### Calculated ionisation energy, band gap and electron affinity of films that contain sulfur

Here is what I got for 19 films that contain sulfur. The table lists their ionisation energy, band gap and electron affinity, all calculated with LAK in VASP. The crystal structures come from a prior r2SCAN relaxation.

```
crystal	crystal structure	film	ionisation energy (eV)	band gap (eV)	electron affinity (eV)
K2S(111)	antifluorite	4.3 Å	3.311	2.17	1.14
Na2S(111)	antifluorite	7.5 Å	4.297	2.95	1.35
Na4SeS(101)	P4/mmm	11.5 Å	4.269	2.84	1.43
Li2S(11-20)	P6_3/mmc	3.9 Å	4.978	3.29	1.69
CaSO4(100)	Cmcm	3.5 Å	7.496	5.75	1.75
RbYS2(11-20)	R-3m	4.1 Å	5.514	3.43	2.08
BaCSNCl(010)	P2_1/m	4.6 Å	6.771	4.64	2.13
ZnS(110)	zinc blende	3.9 Å	6.403	3.42	2.99
Ag3PS4(100)	Pmn2_1	11.3 Å	5.910	2.40	3.51
Mg3Se2S(10-10)	P-3m1	13.1 Å	4.700	1.15	3.55
CdS(11-20)	wurtzite	4.1 Å	6.498	2.81	3.69
HgPbS2(11-20)	R3m	6.1 Å	5.562	1.79	3.78
BiSI(010)	Pnma	4.2 Å	6.661	2.73	3.93
Ga2SeS(110)	Pmn2_1	10.4 Å	5.869	1.91	3.96
Cd4PbS5(010)	C2/m	7.8 Å	5.284	1.30	3.99
NaCrS2(11-20)	R-3m	7.1 Å	4.774	0.74	4.03
HgS(110)	zinc blende	4.2 Å	5.795	1.51	4.28
SnSeS(110)	Imma	5.3 Å	5.976	1.47	4.51
HfSnS4(110)	Imma	10.3 Å	6.541	1.61	4.93
```

HfSnS4(110) has the largest electron affinity in the table at 4.93 eV, and K2S(111) has the smallest electron affinity at 1.14 eV. In general, the band gap goes down as the electron affinity goes up. Where the electron affinity is larger, the band gap tends to be smaller. One case that doesn't fit is ZnS(110) compared with K2S(111). The electron affinity of ZnS(110) is 2.99 eV and that of K2S(111) is 1.14 eV, but the band gap of ZnS(110) (3.42 eV) is larger than the 2.17 eV of K2S(111).